Density of states near the Fermi level and maximum atomic spin moment of crystals that contain iron from calculation

We calculate the density of states near the Fermi level and maximum atomic spin moment of 8 crystals that contain iron with OFR2, using VASP, and collect the results in the table below.

| crystal | DOS within 0.2 eV of the Fermi level (states/eV per atom) | max. spin moment of an atom (μB) |
|---|---|---|
| Fe3Pt (Cu3Au type) | 1.07 | 2.77 |
| Fe2Ni2Pd5Si (P4/mmm) | 0.99 | 3.02 |
| Fe3Sn (Cu3Au type) | 0.66 | 2.43 |
| Fe2Ni2Pt5Si (P4/mmm) | 0.92 | 3.00 |
| InFe (P6/mmm) | 0.52 | 2.17 |
| FeSn (P6/mmm) | 0.66 | 2.12 |
| FeNi (P4/mmm) | 0.59 | 2.65 |
| FeSb (P6/mmm) | 0.77 | 2.35 |

Fe3Pt has the highest density of states near the Fermi level in the table, 1.07 states/eV per atom, and InFe has the lowest, 0.52 states/eV per atom. As the density of states near the Fermi level rises, the maximum atomic spin moment tends to rise too. The tendency breaks for FeSb and FeNi. With 0.77 states/eV per atom against 0.59 states/eV per atom, the density of states near the Fermi level of FeSb is higher, yet its maximum atomic spin moment (2.35 μB) is smaller than that of FeNi (2.65 μB).